## Films that contain aluminium, calculated work function and density of states near the Fermi level

The 15 films that contain aluminium in the table come with their work function and density of states near the Fermi level. These are PBE results from SIESTA 5.4.2. Before these calculations, all structures had been relaxed with PBEsol.

```
crystal	crystal structure	film	work function (eV)	DOS within 0.2 eV of the Fermi level (states/eV per atom)
Ba3Al2Si2(010)	Immm	5.0 Å	0.189	0.56
Zr2AlC(10-10)	P6_3/mmc	11.4 Å	3.083	0.60
YAl3(0001)	P6_3/mmc	4.6 Å	3.310	0.37
ScAlAg2(110)	Heusler	4.6 Å	3.455	0.67
V2Al5(100)	P4/mbm	4.5 Å	3.828	1.39
Ti2Al3Co(110)	P4mm	6.1 Å	3.835	1.04
Al4Ag3(11-20)	R3m	7.3 Å	3.962	0.36
ZrAl3(100)	I4/mmm	6.0 Å	3.985	0.69
AlInCu(110)	Fmmm	6.6 Å	4.003	0.37
MgAlSi2Sn(11-20)	–	8 Å, Sn at the surface	4.134	0.29
Al4CuRu(100)	P2_1/m	8.2 Å	4.218	0.45
AlFe(110)	CsCl type	10.1 Å	4.381	0.97
AlCoAg(110)	I4mm	10.2 Å	4.423	0.75
Al2NiCuPt(11-20)	P3m1	6.1 Å	4.450	0.45
Al3CoRhRu(010)	Amm2	10.3 Å	4.573	0.52
```

The table shows no clear link between work function and density of states near the Fermi level. Of all entries, Al3CoRhRu(010) has the largest work function, 4.573 eV. Ba3Al2Si2(010) has the smallest one, 0.189 eV. Compare AlFe(110) and Al2NiCuPt(11-20). The work function is almost equal (4.381 eV and 4.450 eV). The density of states near the Fermi level is clearly different (0.97 states/eV per atom and 0.45 states/eV per atom).